## Table of volume per atom and density for crystals of space group P-62m that contain tellurium

Unnamed-code calculations with PBE gave the volume per atom and density of the 8 crystals of space group P-62m that contain tellurium in the table. The mean atomic mass follows directly from each formula and is not an output of the calculations.

| crystal | volume per atom (Å³) | density (g/cm³) | mean atomic mass (u) |
|---|---|---|---|
| Bi3Te2S | 30.35 | 8.3 | 152 |
| Bi2Te5 | 33.37 | 7.5 | 151 |
| MoTe5 | 32.74 | 6.2 | 122 |
| SnTe3 | 33.99 | 6.1 | 125 |
| B2Te3 | 22.01 | 6.1 | 81 |
| MgTe5 | 30.65 | 6.0 | 110 |
| Be7Te | 12.50 | 3.2 | 24 |
| Mg3Te2O | 41.15 | 2.3 | 57 |

Sorting by density roughly sorts by mean atomic mass as well, with higher mean atomic masses mostly among crystals of higher density. The tendency fails for MoTe5 compared with SnTe3. Its density is higher (6.2 g/cm³ against 6.1 g/cm³), but its mean atomic mass is lower (122 u against 125 u).